## Calculated values of formation energy and density, crystals of space group P-3m1 that contain copper

The table lists the formation energy and density of 9 crystals of space group P-3m1 that contain copper, calculated with PBEsol in VASP 6.6.1.

```
crystal      formation energy (eV/atom)  density (g/cm³)
Na2CuBr3                         -1.151              4.2
Y3Cu2Au                          -0.440              7.8
Al2CuPd                          -0.315              5.9
Cu5Au3Sb8                        -0.031              9.6
TiNb3Al2Cu6                      -0.031              7.5
ZnCu5                            -0.012              9.1
In4NiCu7                          0.020              9.3
Cu2Ir                             0.070             14.1
CuMo2                             0.379              9.8
```

There is a positive tendency: where the density is higher, the formation energy is usually higher. Cu5Au3Sb8 is an exception to this: its density is higher than that of ZnCu5 (9.6 g/cm³ against 9.1 g/cm³), yet its formation energy is lower (-0.031 eV/atom against -0.012 eV/atom). Of the crystals in the table, CuMo2 has the highest formation energy, at 0.379 eV/atom, and Na2CuBr3 has the lowest formation energy, at -1.151 eV/atom.